The values in the following table are band gap, effective hole mass, effective electron mass and ionisation energy for 8 single layers, all computed with r2SCAN+D3(BJ)-ATM in the unnamed code.

```
crystal   band gap (eV)  hole mass (mₑ)  electron mass (mₑ)  ionisation energy (eV)
TiS3               0.53             0.5                 0.6                    5.57
CaBiS2F            1.00             0.1                 0.1                    5.02
GeBiTe3            1.36             0.7                 0.1                    5.46
ZrS3               1.51             0.5                 0.5                    6.30
MoS2               1.75             2.8                 0.4                    6.13
InSe               2.03             3.7                 0.2                    6.23
GaTeCl             2.73             0.3                 0.3                    6.84
CdMoTeO6           3.61             3.6                 1.1                    8.30
```

Crystals with a larger band gap tend to have a higher ionisation energy as well, though not in every case. For CaBiS2F and TiS3 the order is different: CaBiS2F has the larger band gap (1.00 eV versus 0.53 eV), while its ionisation energy (5.02 eV) is lower than that of TiS3 (5.57 eV). CdMoTeO6 has the largest band gap here, at 3.61 eV, and TiS3 the smallest, at 0.53 eV. For the 4 entries that contain sulfur, the mean band gap is 1.20 eV. The remaining entries give 2.43 eV.